# Computed band gaps for crystals of space group R3m

Below are 6 crystals of space group R3m. The columns give their band gaps. These values come from WC calculations in SIESTA 5.4.2. A separate relaxation with LDA gave the crystal structures. Mean atomic mass is taken from the formula. It is not part of the computed results.

```
crystal      mean atomic mass (u)  band gap (eV)
Cs2Al2Br3F3                 61.65            2.5
Cs2In2Br3F3                 79.22            2.4
GaInSbAs                    95.31            0.0
Cs2Ga2Br3F3                 70.20            2.7
BeGeAs2                     57.87            0.0
Cs2Tl2Br3F3                 97.13            1.9
```

Only one element differs along Cs2Al2Br3F3 2.5 eV, Cs2Ga2Br3F3 2.7 eV, Cs2In2Br3F3 2.4 eV, Cs2Tl2Br3F3 1.9 eV. It moves down its group. The band gap does not follow a single direction. The mean atomic mass and the band gap seem unrelated in this set.

WC usually gives band gaps below the measured values. Whether each of these crystals can be made remains open. Such calculations do not answer it. Some exist only on paper.